The table lists the surface energy and mean nearest-neighbour distance of 16 films with (010) faces, calculated with PET-OMat-S in UPET.

| crystal | crystal structure | film | surface energy (J/m²) | mean nearest-neighbour distance (Å) |
|---|---|---|---|---|
| Co3NiSi2(010) | P2_1/m | 5.5 Å | 2.26 | 2.32 |
| MnIrSi(010) | Pnma | 5.8 Å | 2.21 | 2.44 |
| WMoSi4(010) | Pmmn | 15.7 Å | 2.19 | 2.57 |
| Zr3TiN2(010) | Amm2 | 7.7 Å | 1.92 | 2.17 |
| CoCuSi2(010) | Pmn2_1 | 15.6 Å | 1.58 | 2.31 |
| Ni2SiGe(010) | P2_1/m | 3.4 Å | 1.28 | 2.25 |
| TiPdSi2(010) | Pmc2_1 | 14.3 Å | 1.28 | 2.46 |
| NiPdGe2(010) | Pmn2_1 | 11.3 Å | 1.27 | 2.44 |
| TiGe2(010) | Fddd | 8.5 Å | 1.26 | 2.61 |
| ZrTiO4(010) | Pc | 14.9 Å | 0.89 | 1.92 |
| Si3Ge3SnC(010) | Cm | 7.6 Å | 0.74 | 2.19 |
| AlGaInAs3(010) | Cm | 4.1 Å | 0.45 | 2.47 |
| MoCS(010) | Cmc2_1 | 15.1 Å | 0.45 | 1.87 |
| AlTlAsP(010) | Pm | 18.7 Å | 0.40 | 2.47 |
| PbSnS2(010) | Amm2 | 8.2 Å | 0.22 | 2.65 |
| BaTiAg2S4(010) | I222 | 10.5 Å | 0.17 | 2.45 |

Of all entries, PbSnS2(010) has the largest mean nearest-neighbour distance, at 2.65 Å, and MoCS(010) the smallest, at 1.87 Å. In this table, mean nearest-neighbour distance and surface energy show no clear relation. MnIrSi(010) and AlTlAsP(010) have nearly the same mean nearest-neighbour distance (2.44 Å and 2.47 Å) but clearly different surface energies (2.21 J/m² and 0.40 J/m²).